**Films that contain bismuth, with calculated surface energy and mean nearest-neighbour distance**

Below are 9 films that contain bismuth. For each, the table gives surface energy and mean nearest-neighbour distance as calculated with MACE-MPA-0 in MACE 0.3.16.

```
crystal,crystal structure,film,surface energy (J/m²),mean nearest-neighbour distance (Å)
Al2BiAs(11-20),P3m1,12.8 Å,0.28,2.547
Na6BiSb(11-20),P-6m2,8.1 Å,0.33,3.094
In5BiSb4(100),Imm2,9.3 Å,0.36,2.852
SrCa2BiP(110),P4/mmm,9.2 Å,0.42,2.907
LiBi2(010),Cmcm,22.9 Å,0.45,3.156
Li2ScBiS4(010),C2/m,7.6 Å,0.47,2.456
SrPd2BiP(110),I4mm,4.4 Å,0.53,2.575
YbBiSb(010),Amm2,9.1 Å,0.60,3.117
PdPtBiSb(11-20),P3m1,8.5 Å,0.61,2.694
```

LiBi2(010) has the largest mean nearest-neighbour distance in the table, 3.156 Å. Li2ScBiS4(010) has the smallest mean nearest-neighbour distance, 2.456 Å. There is no clear link between mean nearest-neighbour distance and surface energy here.